Mean nearest-neighbour distance and elastic constant C13 computed for crystals of three elements

The following table gives calculated mean nearest-neighbour distance and elastic constant C13 for 15 crystals of three elements. The calculations used PET-MAD-S 1.6+D3(BJ) and were carried out with UPET 0.3.1.

| crystal | mean nearest-neighbour distance (Å) | C13 (GPa) |
|---|---|---|
| KHgSb (P6_3/mmc) | 3.093 | 10.8 |
| Mg3ZnI8 (P-3m1) | 2.878 | 5.3 |
| GaIn5Sb6 (P-4m2) | 2.779 | 36.0 |
| WTeSe (P-6m2) | 2.629 | 10.1 |
| ZnPbSe2 (P3m1) | 2.575 | 16.7 |
| Al5Sb4As (I-4) | 2.567 | 42.0 |
| Al3Ga5Te8 (P3m1) | 2.563 | 8.1 |
| Mg2SeS (P-4m2) | 2.480 | 46.4 |
| Mg5Se2S3 (R3m) | 2.468 | 37.1 |
| PdPt3S8 (R-3m) | 2.384 | 23.5 |
| YIn2N3 (P-3m1) | 2.348 | 87.3 |
| ZnMoN2 (P6_3/mmc) | 2.119 | 146.2 |
| NaPF4 (R-3m) | 2.048 | 44.5 |
| ZrSiC2 (P6_3mc) | 1.950 | 115.8 |
| ZnGeN2 (R3m) | 1.864 | 75.2 |

Within the table, the mean nearest-neighbour distance is largest for KHgSb, at 3.093 Å, and smallest for ZnGeN2, at 1.864 Å. As a tendency, the mean nearest-neighbour distance is smaller for crystals whose elastic constant C13 is higher. GaIn5Sb6 and Al3Ga5Te8 run against the tendency: with an elastic constant C13 of 36.0 GPa against 8.1 GPa, GaIn5Sb6 has the higher elastic constant C13, whereas its mean nearest-neighbour distance, 2.779 Å against 2.563 Å, is larger. Another exception is found for Al5Sb4As and PdPt3S8. Of the two, Al5Sb4As has the higher elastic constant C13, at 42.0 GPa against 23.5 GPa, while its mean nearest-neighbour distance (2.567 Å) is larger than that of PdPt3S8 (2.384 Å).